### Crystals that contain copper compared by volume per atom, Young's modulus, transverse speed of sound and minimum optical phonon frequency

For 13 crystals that contain copper, the table gives the volume per atom, Young's modulus, transverse speed of sound and minimum optical phonon frequency that PET-OMat-S calculations in UPET yield.

```
crystal	structure	volume per atom (Å³)	Young's modulus (GPa)	transverse speed of sound (km/s)	min. optical phonon at Γ (cm⁻¹)
Cu2AuSn3	P-3m1	20.8	68.0	1.669	33.7
CuAg2Ir3	P3m1	15.1	186.9	2.112	18.5
Al8Ni5Cu2Ru	Cmmm	12.5	171.4	3.264	46.2
HfCoCu2Se4	I-42m	22.9	38.0	1.482	50.1
ScZnCu	Cmcm	16.4	99.1	2.534	78.0
Mg2GaCuSe4	I-42m	24.7	56.2	2.256	66.7
Cu3Ag	Cu3Au type	13.3	104.0	2.026	119.2
Al5Ni2CuRu2	P2/m	12.9	220.1	3.597	109.0
Al6Co2Ni3Cu	Cm	12.1	174.0	3.337	106.7
Cu2RhIr	P3m1	13.3	236.4	2.625	78.0
Al4NiCu3	Pmmm	12.9	82.2	2.260	20.9
ZnCuAgSiTe4	I-4	29.0	51.5	1.879	42.0
Ti2CoCu	Pm	13.7	69.5	1.928	107.6
```

The volume per atom ranges from 12.1 Å³ for Al6Co2Ni3Cu to 29.0 Å³ for ZnCuAgSiTe4. As a rule, the transverse speed of sound is lower where the volume per atom is larger. ScZnCu runs against this tendency: its volume per atom is larger than that of Cu3Ag (16.4 Å³ against 13.3 Å³), yet its transverse speed of sound is higher (2.534 km/s against 2.026 km/s). On average, the volume per atom is 12.6 Å³ for the 4 crystals that contain aluminium and 18.8 Å³ for the rest.